Calculated values: band gaps of crystals of space group Cm

The table below lists band gaps for 9 crystals of space group Cm, calculated with PBEsol in Quantum ESPRESSO 7.5. The input structures are LDA-relaxed. Mean atomic mass is fixed by composition and is listed for reference, not as a result.

| crystal | mean atomic mass (u) | band gap (eV) |
|---|---|---|
| AlGa3AsPN2 | 46.3 | 0.0 |
| GaInSb2 | 107.0 | 0.0 |
| ZnCd2Hg3Te6 | 138.1 | 0.0 |
| InAuSn | 143.5 | 0.0 |
| Cs2Ge2Br3Cl3 | 75.7 | 0.2 |
| AlIn3N4 | 53.4 | 0.4 |
| TaVSb2O10 | 45.4 | 1.2 |
| Ga3AlN4 | 36.5 | 2.5 |
| NaLaZr2O6 | 44.0 | 3.4 |

Mean band gap: 0.1 eV for the 3 crystals that contain indium, 1.2 eV for the remaining ones. Crystals with a higher mean atomic mass tend to have a smaller band gap, though not without exceptions. Compare Cs2Ge2Br3Cl3 with AlGa3AsPN2: mean atomic mass 75.7 u against 46.3 u, so Cs2Ge2Br3Cl3 has the higher mean atomic mass. Its band gap, 0.2 eV, is still larger than the 0.0 eV of AlGa3AsPN2. Band gaps from PBEsol are usually smaller than measured ones.